## Density of states near the Fermi level, work function, mean nearest-neighbour distance and surface energy of films that contain titanium

Below are r2SCAN values of density of states near the Fermi level, work function, mean nearest-neighbour distance and surface energy for 8 films that contain titanium, obtained with VASP.

```
crystal       crystal structure    film  DOS within 0.2 eV of the Fermi level (states/eV per atom)  work function (eV)  mean nearest-neighbour distance (Å)  surface energy (J/m²)
TiNbO4(100)               I-4m2   3.9 Å                                                       0.40                 3.9                               1.8759                    0.7
TiNiGe2(010)             Pmn2_1  11.5 Å                                                       0.50                 4.0                               2.4575                    1.2
TiNi3(0001)            P6_3/mmc  14.4 Å                                                       0.61                 5.1                               2.4636                    2.4
HfTiSi2(010)             P2_1/m   3.7 Å                                                       0.59                 4.2                               2.5247                    2.0
TiSi(100)                  Cmmm   3.6 Å                                                       0.94                 3.8                               2.6655                    1.7
TiMo(010)                  Cmmm  11.6 Å                                                       1.16                 4.7                               2.6675                    2.3
TiAl(101)                P4/mmm   6.9 Å                                                       1.17                 4.4                               2.7669                    1.9
TiSb2(101)               I4/mcm  10.8 Å                                                       0.55                 4.3                               2.8119                    0.9
```

Where the surface energy is higher, the density of states near the Fermi level is usually higher too. One departure: TiNi3(0001) exceeds TiAl(101) in surface energy (2.4 J/m² against 1.9 J/m²), while its density of states near the Fermi level of 0.61 states/eV per atom is lower than the 1.17 states/eV per atom of TiAl(101). The density of states near the Fermi level is highest for TiAl(101), at 1.17 states/eV per atom, and lowest for TiNbO4(100), at 0.40 states/eV per atom.